Screening of crystals that contain carbon: formation energy and maximum zone-centre phonon frequency without LO shift

The 12 crystals that contain carbon considered here were each calculated with r2SCAN+D3(BJ), using the unnamed plane-wave code, and their formation energy and maximum zone-centre phonon frequency without LO shift are collected in the table.

```
crystal             formation energy (eV/atom)  max. phonon at Γ, no LO shift (cm⁻¹)
Si3CO8 (C2/m)                           -1.957                                  1005
Nb3VC2 (P3m1)                           -0.561                                   640
H3C4O (P2_1/c)                          -0.165                                  3280
H5C9SClO (P-1)                          -0.162                                  3213
CuCNO (P6_3mc)                          -0.159                                  2418
C5Cl4 (P2_1/c)                          -0.083                                  1542
H4C9N2O (C2/m)                          -0.067                                  3190
C4S3Cl4 (P-1)                           -0.025                                  1424
C8NCl4 (P-1)                             0.065                                  2269
C5Br4 (P2_1/c)                           0.110                                  1529
As2H2C9S2Cl2 (P-1)                       0.142                                  3183
H2C7S6 (P-1)                             0.229                                  3177
```

No consistent tendency in the maximum zone-centre phonon frequency without LO shift can be read from the formation energy for this set of crystals. With a formation energy of 0.229 eV/atom, H2C7S6 stands at the top of the set. Si3CO8 stands at the bottom, with -1.957 eV/atom.